# Single layers: work function and mean nearest-neighbour distance

Below are calculated values of work function and mean nearest-neighbour distance for 8 single layers. The calculations used PBE in GPAW.

| crystal | work function (eV) | mean nearest-neighbour distance (Å) |
|---|---|---|
| TaO2 | 6.8 | 2.09 |
| GeSnTeSeS2 | 5.2 | 2.58 |
| ZrTiP2Br2 | 5.1 | 2.52 |
| ZrTiTaSe6 | 5.1 | 2.61 |
| CoICl | 5.0 | 2.46 |
| HfTiTe4 | 4.8 | 2.82 |
| Ta3Se4S2 | 4.8 | 2.53 |
| Ta2Te2C | 4.3 | 2.49 |

In this set, the mean nearest-neighbour distance does not follow the work function in any clear way. Of all entries, TaO2 shows the largest work function (6.8 eV). The smallest work function belongs to Ta2Te2C (4.3 eV).